### Films with (11-20) faces that contain nitrogen: ionisation energy and minimum direct gap

Listed: ionisation energy and minimum direct gap of 9 films with (11-20) faces that contain nitrogen, computed with LDA in CP2K.

```
crystal	crystal structure	film	ionisation energy (eV)	minimum direct gap (eV)
AlGaPN(11-20)	R3m	3.5 Å	6.059	2.76
AlN(11-20)	wurtzite	9.3 Å	6.043	3.25
GaAlN2(11-20)	P3m1	7.9 Å	5.940	2.22
MgSnN2(11-20)	R3m	3.4 Å	5.637	1.37
Zn7Al7P5S7N2(11-20)	–	13 Å, N at the surface	5.463	1.68
Al2PN(11-20)	P3m1	7.0 Å	5.397	1.57
Sc2Al5Ga3N10(11-20)	–	8 Å, Sc at the surface	4.538	2.33
YSc2AlN4(11-20)	R3m	4.7 Å	3.839	1.19
Ca2IN(11-20)	R-3m	7.5 Å	3.631	1.40
```

AlN(11-20) has the largest minimum direct gap in the table, at 3.25 eV. YSc2AlN4(11-20) has the smallest, at 1.19 eV. A tendency is seen: as the minimum direct gap rises, the ionisation energy mostly rises with it. Compare Sc2Al5Ga3N10(11-20) (minimum direct gap 2.33 eV, ionisation energy 4.538 eV) with MgSnN2(11-20) (minimum direct gap 1.37 eV, ionisation energy 5.637 eV). Sc2Al5Ga3N10(11-20) has the larger minimum direct gap, yet the lower ionisation energy. A mean minimum direct gap of 2.44 eV is found for the 3 crystals that contain gallium, against 1.74 eV for the rest.